# Crystals of the NiAs type: mean nearest-neighbour distance and lattice parameter c

The values in this table are calculated mean nearest-neighbour distance and lattice parameter c for 10 crystals of the NiAs type, obtained with AM05 as implemented in VASP 6.6.1.

```
crystal  mean nearest-neighbour distance (Å)   c (Å)
TaN                                    2.218  5.8568
HfN                                    2.277  5.6106
NbP                                    2.518  6.6943
SiGe                                   2.593  5.8343
PtAs                                   2.609  5.3921
RhSn                                   2.657  5.6883
PtSb                                   2.744  5.4467
MnTe                                   2.779  6.2302
PtBi                                   2.802  5.4750
ScTe                                   2.911  6.9457
```

Sorting the crystals by mean nearest-neighbour distance reveals no clear pattern in the lattice parameter c. Down one group, the mean nearest-neighbour distance rises at each step: PtAs 2.609 Å, PtSb 2.744 Å, PtBi 2.802 Å. The largest mean nearest-neighbour distance in the table belongs to ScTe, at 2.911 Å, and the smallest to TaN, at 2.218 Å.